The following values are calculated, not measured: electron affinity and band gap for 11 films with (100) faces, obtained with PBEsol in VASP 6.6.1.

```
crystal,crystal structure,film,electron affinity (eV),band gap (eV)
Cs3I2Br(100),Cmmm,9.4 Å,1.496,3.275
BaSrCu2O3(100),–,"13 Å, Sr at the surface",2.281,1.536
SiGe(100),Pmma,"7.9 Å, H-capped",3.381,1.185
HfSiO4(100),Pmn2_1,4.5 Å,3.507,2.946
Sc2InN3(100),C2/m,9.6 Å,3.868,0.232
Sn2Pb3Te4Se(100),I4mm,8.9 Å,4.121,0.417
LaAlTe3(100),I-4m2,4.4 Å,4.165,0.479
InAlN2(100),Pna2_1,11.4 Å,4.354,0.991
Al5As4P(100),I-4,17.8 Å,4.463,0.379
Si3GeC2(100),C2,14.9 Å,4.977,0.194
TiCdCu2S4(100),I-42m,8.2 Å,5.549,0.574
```

Cs3I2Br(100) shows the smallest electron affinity (1.496 eV), and TiCdCu2S4(100) the largest (5.549 eV). As a rule, though not without exceptions, a larger band gap goes together with a smaller electron affinity in this table. An exception is TiCdCu2S4(100): its band gap (0.574 eV) is larger than that of Sc2InN3(100) (0.232 eV), yet its electron affinity (5.549 eV) is larger than that of Sc2InN3(100) (3.868 eV).